# Calculated minimum direct gap and surface energy of films with (11-20) faces that contain antimony

For 10 films with (11-20) faces that contain antimony, the minimum direct gap and surface energy were obtained from PBEsol calculations in GPAW and are collected in the following table.

| crystal | crystal structure | film | minimum direct gap (eV) | surface energy (J/m²) |
|---|---|---|---|---|
| B2SbAs(11-20) | R3m | 3.5 Å | 1.381 | 1.06 |
| Al3Sb2As(11-20) | P3m1 | 4.2 Å | 1.668 | 0.54 |
| CaZn2Sb2(11-20) | P-3m1 | 8.8 Å | 0.796 | 0.54 |
| AlIn2Sb2As(11-20) | P3m1 | 8.9 Å | 0.924 | 0.50 |
| Ga2InSb3(11-20) | P3m1 | 8.8 Å | 0.921 | 0.47 |
| AlInSbP(11-20) | R3m | 4.2 Å | 1.647 | 0.40 |
| In3Sb2As(11-20) | P3m1 | 4.5 Å | 1.423 | 0.39 |
| GaInBiSb(11-20) | R3m | 9.1 Å | 0.554 | 0.37 |
| NaSbTe2(11-20) | R-3m | 4.4 Å | 1.553 | 0.24 |
| AlIn2Sb2N(11-20) | P3m1 | 4.1 Å | 1.587 | 0.21 |

Among the crystals considered, B2SbAs(11-20) has the highest surface energy, at 1.06 J/m², while the lowest surface energy, 0.21 J/m², is obtained for AlIn2Sb2N(11-20). No clear relation between the minimum direct gap and the surface energy is apparent in this table. When the crystals are grouped, the 4 that contain arsenic show a mean surface energy of 0.62 J/m², while the remainder show 0.37 J/m².